All entries in the table below, the defect formation energy and maximum gap near the Fermi level of 9 phosphorus interstitials in crystals that contain phosphorus, are results of calculations with PBEsol performed in Quantum ESPRESSO.

\begin{tabular}{lrrrr}
\hline
crystal & crystal structure & defect & defect formation energy (eV) & max. gap near the Fermi level (eV) \\
\hline
AgPS3 & C2/m & P interstitial, cell of 31 atoms & 1.446 & 0.80 \\
NaPdPSe4 & I4/mcm & P interstitial, cell of 29 atoms & 0.961 & 0.49 \\
Cd2PI & P3m1 & P interstitial, cell of 37 atoms & 1.250 & 0.28 \\
Ga2AsP & P-4m2 & P interstitial, cell of 33 atoms & 3.062 & 0.45 \\
BaLi4P2 & I4\_1/amd & P interstitial, cell of 29 atoms & 0.531 & 0.49 \\
Cd2AsP3 & C2 & P interstitial, cell of 25 atoms & 1.714 & 0.37 \\
InP & zinc blende & P interstitial, cell of 33 atoms & 3.547 & 0.53 \\
AlGa2P2N & Imm2 & P interstitial, cell of 31 atoms & 0.671 & 0.30 \\
Al5GaP6 & Pm & P interstitial, cell of 25 atoms & 3.335 & 0.24 \\
\hline
\end{tabular}

Knowing the defect formation energy of a crystal here tells us little about its maximum gap near the Fermi level, since the two do not appear to be related in any clear way. If we separate out the 3 crystals that contain gallium, their mean maximum gap near the Fermi level comes to 0.33 eV, while the rest average 0.49 eV. All defects considered here are neutral. Their energies are given for atoms exchanged with the pure elements.